For 10 single layers we calculated the ionisation energy and band gap with PBEsol in Quantum ESPRESSO 7.5, and the table collects the results. The geometry of each crystal comes from an earlier relaxation with PBE.

```
crystal  ionisation energy (eV)  band gap (eV)
SiC                       5.117          2.496
VIBrO                     5.588          0.521
SnPbI4                    6.115          2.041
Si2GeP3                   5.808          1.700
GeSiC2                    5.026          2.264
HgSnCl4                   6.885          1.801
GeAs                      5.251          1.343
InCuTe2                   4.703          0.601
SnPbBr4                   6.569          2.150
GeSnO2                    5.473          2.892
```

The band gap and the ionisation energy seem unrelated for these crystals, at least in any way the table makes clear. If you scan the ionisation energy column, the top value belongs to HgSnCl4 with 6.885 eV and the bottom value to InCuTe2 with 4.703 eV. Averaged over the 4 crystals that contain tin, the ionisation energy is 6.261 eV. Over the remaining crystals it is 5.249 eV.